We calculated the formation energies of 13 crystals that contain sulfur with PBE, using SIESTA, and collected the results in this table. The mean atomic mass isn't a calculated result. It follows directly from the formula.

<table>
<tr><th>crystal</th><th>structure</th><th>mean atomic mass (u)</th><th>formation energy (eV/atom)</th></tr>
<tr><td>Ba2Sn2SO5</td><td>Pmmm</td><td>62</td><td>−1.85</td></tr>
<tr><td>ZrTiS3O</td><td>Amm2</td><td>42</td><td>−1.78</td></tr>
<tr><td>Ti2NbVS8</td><td>Pmmm</td><td>41</td><td>−1.17</td></tr>
<tr><td>ScInFeS4</td><td>Imma</td><td>49</td><td>−1.00</td></tr>
<tr><td>Na3SbS4</td><td>I-43m</td><td>40</td><td>−0.80</td></tr>
<tr><td>ScGeSbS4</td><td>Cmme</td><td>53</td><td>−0.78</td></tr>
<tr><td>Ta3VS10</td><td>Pmm2</td><td>65</td><td>−0.62</td></tr>
<tr><td>MnHgS2</td><td>P-4m2</td><td>80</td><td>−0.56</td></tr>
<tr><td>Sn3Se2S</td><td>Immm</td><td>91</td><td>−0.48</td></tr>
<tr><td>Tl9SbAs2S9</td><td>P3m1</td><td>114</td><td>−0.37</td></tr>
<tr><td>NiS</td><td>NiAs type</td><td>45</td><td>−0.33</td></tr>
<tr><td>W3S8</td><td>Cmmm</td><td>73</td><td>−0.21</td></tr>
<tr><td>IrTeS</td><td>Cm</td><td>117</td><td>−0.15</td></tr>
</table>

- On the whole, a higher mean atomic mass goes along with a higher formation energy in this table.
- Ba2Sn2SO5 doesn't follow this tendency: its mean atomic mass is higher than that of Na3SbS4 (62 u against 40 u), yet its formation energy is lower (−1.85 eV/atom against −0.80 eV/atom).
- Ta3VS10 and NiS also go against the trend. Ta3VS10 has the higher mean atomic mass (65 u against 45 u), yet its formation energy is lower (−0.62 eV/atom against −0.33 eV/atom).